The surface energy and work function shown here for 9 films that contain zirconium were obtained by calculation, with PBE as the method and SIESTA as the program.

| crystal | crystal structure | film | surface energy (J/m²) | work function (eV) |
|---|---|---|---|---|
| LuZrAu4(100) | C2/m | 13.3 Å | 1.56 | 4.591 |
| ZrTe(100) | Pnma | 7.4 Å | 1.02 | 4.331 |
| Zr3Te2S(10-10) | R32 | 3.7 Å | 0.87 | 3.928 |
| Zr2SiPb(100) | Pmn2_1 | 6.0 Å | 1.40 | 3.630 |
| ZrVSi(100) | P4/nmm | 5.5 Å | 2.55 | 3.491 |
| ZrAl2(10-10) | P6_3/mmc | 4.6 Å | 1.75 | 3.470 |
| ZrTiN2(10-10) | R-3m | 4.5 Å | 2.71 | 3.430 |
| ZrMoN2(11-20) | P-6m2 | 6.0 Å | 1.69 | 3.194 |
| Zr6CN5(100) | C2/m | 14.7 Å | 2.56 | 2.211 |

Of all the crystals listed, ZrTiN2(10-10) has the highest surface energy (2.71 J/m²) and Zr3Te2S(10-10) the lowest (0.87 J/m²). If we compare the work function with the surface energy, the one generally rises as the other falls, though not in every case.

One exception is LuZrAu4(100) compared with Zr3Te2S(10-10). Although the work function of LuZrAu4(100) is larger, at 4.591 eV against 3.928 eV, its surface energy of 1.56 J/m² is higher than the 0.87 J/m² of Zr3Te2S(10-10). ZrVSi(100) and ZrMoN2(11-20) also fail to follow the pattern. The values 3.491 eV and 3.194 eV give ZrVSi(100) the larger work function, but ZrVSi(100) reaches a surface energy of 2.55 J/m², which is higher than the 1.69 J/m² of ZrMoN2(11-20). Grouping by whether they contain nitrogen, we find a mean surface energy of 2.32 J/m² for the 3 that do and 1.52 J/m² for those that do not.